Density and volume per atom for a set of crystals of space group Cm

Table entries give the density and volume per atom for 15 crystals of space group Cm. These values come from PET-OMAD-S calculations carried out in UPET. The column of mean atomic masses is derived from the formula, not from the calculations.

\begin{tabular}{lrrr}
\hline
crystal & mean atomic mass (u) & density (g/cm³) & volume per atom (Å³) \\
\hline
MgHfAl4N6 & 32.90 & 4.78 & 11.4 \\
MgZn3O4 & 35.56 & 4.99 & 11.8 \\
B2AsP & 31.88 & 4.21 & 12.6 \\
ZnCdO2 & 52.45 & 6.32 & 13.8 \\
W2MoSi4Ge2 & 80.14 & 9.61 & 13.9 \\
LaY5O9 & 48.50 & 5.75 & 14.0 \\
TiTaSiGe & 82.38 & 8.78 & 15.6 \\
SiSnC & 52.94 & 5.30 & 16.6 \\
HfMoAs4 & 95.69 & 8.89 & 17.9 \\
Si7Ge3 & 41.45 & 3.32 & 20.7 \\
Mg3ZnSe2S2 & 45.04 & 3.20 & 23.4 \\
AlInB2Sb4 & 81.31 & 5.59 & 24.2 \\
Al3Ga2Sb2As2P & 64.47 & 4.37 & 24.5 \\
ZnCd4Se4S & 86.30 & 5.49 & 26.1 \\
Al3GaInSb5 & 87.43 & 4.84 & 30.0 \\
\hline
\end{tabular}

The volume per atom ranges from 11.4 Å³ for MgHfAl4N6 to 30.0 Å³ for Al3GaInSb5. In general, the mean atomic mass rises with the volume per atom, though not in every case.

The tendency does not hold for Si7Ge3 and W2MoSi4Ge2. Of the two, Si7Ge3 has the larger volume per atom, at 20.7 Å³ compared with 13.9 Å³. Its mean atomic mass, however, is lower: 41.45 u compared with 80.14 u. With volumes per atom of 13.9 Å³ and 14.0 Å³, W2MoSi4Ge2 and LaY5O9 are close in volume per atom. In mean atomic mass they are far apart, at 80.14 u and 48.50 u. Averaged over the 3 crystals that contain antimony, the volume per atom is 26.2 Å³. The remaining crystals average 16.5 Å³.